Below are the mean nearest-neighbour distance and surface energy of 11 films with (110) faces that contain sulfur. None of these values is measured: each was calculated with MACE-MPA-0, using MACE.

| crystal | crystal structure | film | mean nearest-neighbour distance (Å) | surface energy (J/m²) |
|---|---|---|---|---|
| CeS(110) | rock salt | 9.9 Å | 2.81 | 1.091 |
| LuS(110) | rock salt | 5.6 Å | 2.69 | 0.860 |
| MgS(110) | rock salt | 9.2 Å | 2.54 | 0.840 |
| Li2S(110) | antifluorite | 8.0 Å | 2.41 | 0.493 |
| ZnS(110) | zinc blende | 7.6 Å | 2.31 | 0.439 |
| InAgS2(110) | Pna2_1 | 10.6 Å | 2.45 | 0.398 |
| AgGaS2(110) | I-42d | 6.1 Å | 2.31 | 0.383 |
| FeNiS4(110) | P2/m | 5.4 Å | 2.20 | 0.310 |
| NaS2(110) | I-42d | 6.9 Å | 2.31 | 0.234 |
| PtS2(110) | Pa-3 | 10.3 Å | 2.26 | 0.037 |
| Zn2SO(110) | P4/mmm | 7.1 Å | 2.22 | -0.068 |

There is a general tendency for the surface energy to rise with the mean nearest-neighbour distance: a larger mean nearest-neighbour distance mostly goes with a higher surface energy. Compare PtS2(110) with FeNiS4(110): PtS2(110) has the larger mean nearest-neighbour distance (2.26 Å against 2.20 Å) but the lower surface energy (0.037 J/m² against 0.310 J/m²).